Electron affinity, ionisation energy, surface energy and minimum direct gap of films that contain phosphorus

Below are 8 films that contain phosphorus with their electron affinity, ionisation energy, surface energy and minimum direct gap. Each value was calculated in VASP with LDA.

| crystal | crystal structure | film | electron affinity (eV) | ionisation energy (eV) | surface energy (J/m²) | minimum direct gap (eV) |
|---|---|---|---|---|---|---|
| B6AsP2N3(10-10) | P31m | 13.0 Å | 4.258 | 4.4 | −0.075 | 0.29 |
| In3AsP2(11-20) | P3m1 | 8.3 Å | 4.179 | 5.3 | 0.707 | 1.09 |
| InP(110) | zinc blende | 8.2 Å | 4.195 | 5.4 | 0.776 | 1.25 |
| GaAlP2(100) | P-4m2 | 17.3 Å | 4.705 | 5.6 | 1.044 | 1.44 |
| Al2Ga3P5(010) | Cm | 5.7 Å | 5.362 | 5.7 | 1.092 | 0.63 |
| Al2GaP3(11-20) | P3m1 | 9.6 Å | 4.860 | 5.7 | 1.062 | 1.09 |
| AlP(10-10) | wurtzite | 10.0 Å | 4.136 | 5.8 | 0.948 | 1.83 |
| BP(110) | zinc blende | 6.4 Å | 5.426 | 5.9 | 2.344 | 1.40 |

- The table shows a trend. Where the surface energy is higher, the ionisation energy is mostly higher.
- The trend does not hold for Al2Ga3P5(010) and AlP(10-10). Surface energy: 1.092 J/m² for Al2Ga3P5(010), 0.948 J/m² for AlP(10-10). Ionisation energy: 5.7 eV for Al2Ga3P5(010), 5.8 eV for AlP(10-10). So Al2Ga3P5(010) has the higher surface energy, but its ionisation energy is lower.
- Mean ionisation energy: 5.7 eV for the 4 crystals that contain aluminium, 5.2 eV for the others.
- The ionisation energy is highest for BP(110) and lowest for B6AsP2N3(10-10). The values are 5.9 eV and 4.4 eV.